Below are band gaps for 10 crystals of space group Pm that contain nitrogen. They come from calculations with LDA, carried out in CP2K 2026.2. These calculations start from structures relaxed earlier with PBE. The mean atomic mass needs no calculation, since it follows from the formula of each crystal.

```
crystal       band gap (eV)  mean atomic mass (u)
GaIn3N4                0.00                  58.8
AlGa3In4SbN7           0.00                  57.2
Ga3InN4                0.80                  47.5
Zr3Si3N8               1.85                  33.6
Sc4Ga3PN8              0.00                  33.3
Sc4AlGa3N8             2.59                  33.0
Zr2Si3GeN8             1.88                  32.2
Sc4Ga3BN8              1.89                  32.0
Si3Ge3N8               3.23                  29.6
Si5GeN8                3.89                  23.2
```

Averaged over the 3 crystals that contain germanium, the band gap is 3.00 eV. For the rest it is 1.02 eV. In most pairs of crystals, the one with the larger band gap has the lower mean atomic mass. Ga3InN4 and Sc4Ga3PN8 go against this tendency. Ga3InN4 has the larger band gap (0.80 eV against 0.00 eV), yet its mean atomic mass is higher (47.5 u against 33.3 u).